### Density of states near the Fermi level, distance to the site's neighbours and substitution energy of point defects in crystals that contain nitrogen

For 6 point defects in crystals that contain nitrogen, density of states near the Fermi level, distance to the site's neighbours and substitution energy were calculated with PBE, using Quantum ESPRESSO. The table gives the results.

<table>
<tr><th>crystal</th><th>crystal structure</th><th>defect</th><th>DOS within 0.4 eV of the Fermi level (states/eV per atom)</th><th>mean distance to neighbours (Å)</th><th>substitution energy (eV)</th></tr>
<tr><td>VMoN2</td><td>P-3m1</td><td>Ti-doped, cell of 32 atoms</td><td>0.447</td><td>2.091</td><td>−2.352</td></tr>
<tr><td>Ti2NbN3</td><td>P-3m1</td><td>S-doped, cell of 24 atoms</td><td>0.427</td><td>2.375</td><td>2.340</td></tr>
<tr><td>TiN</td><td>rock salt</td><td>Hf-doped, cell of 32 atoms</td><td>0.405</td><td>2.171</td><td>0.206</td></tr>
<tr><td>Ti4CN3</td><td>P4/mmm</td><td>S-doped, cell of 32 atoms</td><td>0.369</td><td>2.343</td><td>2.424</td></tr>
<tr><td>ZrN</td><td>I4/mmm</td><td>Mo-doped, −0.75% biaxial strain in the (001) plane, cell of 32 atoms</td><td>0.331</td><td>2.297</td><td>3.133</td></tr>
<tr><td>HfN</td><td>rock salt</td><td>S-doped, cell of 32 atoms</td><td>0.308</td><td>2.467</td><td>2.807</td></tr>
</table>

As a rule, where the substitution energy is higher, the density of states near the Fermi level is lower. S-doped Ti2NbN3 and Hf-doped TiN go against this. S-doped Ti2NbN3 has the higher substitution energy (2.340 eV against 0.206 eV), yet its density of states near the Fermi level is higher: 0.427 states/eV per atom against 0.405 states/eV per atom. Of all entries, Ti-doped VMoN2 shows the highest density of states near the Fermi level (0.447 states/eV per atom) and S-doped HfN the lowest (0.308 states/eV per atom). Neutral defects only. Exchanged atoms come from or go to the pure elements.